# Point defects in crystals that contain oxygen: maximum gap near the Fermi level and maximum atomic spin moment

Values of maximum gap near the Fermi level and maximum atomic spin moment are given for 8 point defects in crystals that contain oxygen. All were calculated with PBE+U in SIESTA 5.4.2. The calculations used structures previously relaxed with r2SCAN.

| crystal | crystal structure | defect | max. gap near the Fermi level (eV) | max. spin moment of an atom (μB) |
|---|---|---|---|---|
| MnAgPO4 | P-1 | Sn-doped, cell of 28 atoms | 0.73 | 4.67 |
| LiVMnO4 | Cmcm | 12.5% N | 1.03 | 4.29 |
| ZrHfTi2O8 | Cm | Al-doped, cell of 36 atoms | 2.92 | 0.23 |
| TiO2 | Pbcn | Cl-doped, cell of 24 atoms | 2.11 | 0.56 |
| AlCuO2 | R-3m | Mn-doped, cell of 28 atoms | 1.10 | 4.20 |
| Zr2HfTiO8 | I-42m | Zr vacancy, cell of 23 atoms | 3.00 | 0.70 |
| HfVO4 | Pmn2_1 | Bi-doped, cell of 24 atoms | 1.22 | 1.07 |
| ZrCrO3 | Pnma | 8.33% N | 0.71 | 3.62 |

Al-doped ZrHfTi2O8 has the smallest maximum atomic spin moment in the table, at 0.23 μB. The largest maximum atomic spin moment, 4.67 μB, is found for Sn-doped MnAgPO4. A larger maximum atomic spin moment mostly goes with a smaller maximum gap near the Fermi level in this set. The tendency does not hold in every case. Compare LiVMnO4 with 12.5% N and ZrCrO3 with 8.33% N: the former has the larger maximum atomic spin moment (4.29 μB against 3.62 μB), but its maximum gap near the Fermi level is larger (1.03 eV against 0.71 eV). Mean maximum atomic spin moment: 0.50 μB for the 3 crystals that contain titanium, 3.57 μB for the rest.